The entries of the following table give the band gaps of 10 crystals of four elements, as computed with GLLB-SC in GPAW 26.7.0. The geometries were taken from an earlier relaxation with r2SCAN. The column for the mean atomic mass requires no calculation, as its values are determined by the chemical formula alone.

```
crystal,structure,mean atomic mass (u),band gap (eV)
SiSnPb2P4,I-4,86,0.5
Sn4TeSeS6,C2,73,2.9
NaLiMg2F6,Amm2,19,12.9
AlInSbP,Pmm2,74,0.7
Mg2SiGeO6,Cm,25,2.8
BeCdHgSe3,P3m1,93,0.9
CdPb3Te2Se2,R-3m,143,1.1
KAs4ClO6,P6/mmm,39,5.7
Cd4TeSe2S,P3m1,96,0.6
Ba2HfTiO6,Pmm2,60,4.4
```

Among all entries, the largest band gap is found for NaLiMg2F6 and the smallest band gap for SiSnPb2P4, with values of 12.9 eV and 0.5 eV respectively. On the whole, the mean atomic mass runs against the band gap, with crystals of larger band gap mostly showing a lower mean atomic mass. A counterexample is provided by CdPb3Te2Se2, whose band gap of 1.1 eV is larger than the 0.5 eV of SiSnPb2P4, while its mean atomic mass of 143 u is higher than that of SiSnPb2P4, which is 86 u. Ba2HfTiO6 and Mg2SiGeO6 also go against the tendency. Although the band gap of Ba2HfTiO6 is larger (4.4 eV compared with 2.8 eV for Mg2SiGeO6), its mean atomic mass of 60 u is higher than the 25 u found for Mg2SiGeO6. Separating the table into the 3 crystals that contain cadmium and the rest gives mean values of the band gap of 0.9 eV and 4.3 eV respectively.